### The surface energy and mean nearest-neighbour distance of films that contain cobalt

The table below lists the surface energy and mean nearest-neighbour distance of 17 films that contain cobalt, all calculated with MACE-MPA-0 in MACE 0.3.16.

\begin{tabular}{lrrrr}
\hline
crystal & crystal structure & film & surface energy (J/m²) & mean nearest-neighbour distance (Å) \\
\hline
AlCoCu(110) & half-Heusler & 7.7 Å & 0.56 & 2.37 \\
ThGa4Co(110) & Cmcm & 8.0 Å & 1.22 & 2.52 \\
Co3Ge2(11-20) & P-6m2 & 3.9 Å & 1.24 & 2.40 \\
HfCo4Ge6(001) & I-42m & 8.5 Å & 1.30 & 2.35 \\
CoNiSi4(101) & P4/mmm & 9.3 Å & 1.33 & 2.30 \\
ScNbCo2Sb2(11-20) & R3m & 4.2 Å & 1.40 & 2.44 \\
Al2CoCu(110) & P4/mmm & 8.0 Å & 1.48 & 2.45 \\
CoP(001) & Pnma & 5.5 Å & 1.52 & 2.19 \\
Mn2CoGe(110) & F-43m & 8.0 Å & 1.68 & 2.45 \\
CoNiPt2(110) & Pmmm & 8.7 Å & 1.77 & 2.59 \\
Al2CoNi(110) & P4/mmm & 8.2 Å & 1.79 & 2.43 \\
CoPt(11-20) & R-3m & 5.4 Å & 2.01 & 2.54 \\
CoRh(11-20) & R-3m & 5.2 Å & 2.24 & 2.50 \\
CoReP(010) & Pnma & 7.6 Å & 2.39 & 2.22 \\
HfCo2Si2(100) & I4/mmm & 7.5 Å & 2.41 & 2.34 \\
Co2B(101) & I4/mcm & 8.0 Å & 2.72 & 2.07 \\
CoIr(001) & C2/m & 8.6 Å & 2.74 & 2.52 \\
\hline
\end{tabular}

The largest mean nearest-neighbour distance in the table belongs to CoNiPt2(110), at 2.59 Å, and the smallest to Co2B(101), at 2.07 Å. Sorting the crystals by mean nearest-neighbour distance does not bring any clear order to the surface energy. Compare ThGa4Co(110) and CoRh(11-20): their mean nearest-neighbour distances are almost equal, at 2.52 Å and 2.50 Å, whereas their surface energies differ markedly, at 1.22 J/m² and 2.24 J/m².